**Change in volume per atom, substitution energy and distance to the site's neighbours of bismuth-doped crystals**

We ran r2SCAN+D3(BJ) calculations in VASP 6.6.1 for 12 bismuth-doped crystals. The table shows the resulting change in volume per atom, substitution energy and distance to the site's neighbours.

| crystal | crystal structure | defect | change in volume (%) | substitution energy (eV) | mean distance to neighbours (Å) |
|---|---|---|---|---|---|
| NbMoSe4 | P-6m2 | Bi-doped, cell of 24 atoms | 5.34 | 4.34 | 2.7712 |
| HfSe2 | CdI2 type | Bi-doped, cell of 27 atoms | 1.28 | 3.20 | 3.0034 |
| HfTaSnSe6 | P3m1 | Bi-doped, cell of 36 atoms | 1.10 | 1.19 | 2.7950 |
| PtSnSe2S2 | P3m1 | Bi-doped, cell of 36 atoms | 0.62 | 1.06 | 2.7171 |
| TiS2 | CdI2 type | Bi-doped, cell of 27 atoms | 3.58 | 5.02 | 2.6505 |
| HfTaTe4 | P2/m | Bi-doped, cell of 24 atoms | 0.07 | 1.42 | 2.9279 |
| TiSnTe2S2 | P3m1 | Bi-doped, cell of 24 atoms | 1.18 | 0.52 | 2.7280 |
| HgSe | P3_221 | Bi-doped, cell of 24 atoms | 2.22 | 1.33 | 2.7545 |
| Mo2TeS3 | P3m1 | Bi-doped, cell of 24 atoms | 0.16 | 1.30 | 2.8865 |
| MoSe2 | P6_3/mmc | Bi-doped, cell of 24 atoms | 5.15 | 5.39 | 2.7419 |
| MoTeSe | P-6m2 | Bi-doped, cell of 24 atoms | 0.01 | 1.40 | 2.8676 |
| TiSnSe4 | P2/m | Bi-doped, cell of 24 atoms | 7.32 | 0.64 | 2.8566 |

We see no clear link between the substitution energy and the change in volume per atom here. For the 4 crystals that contain tin, the substitution energy averages 0.85 eV. The remaining crystals average 2.92 eV.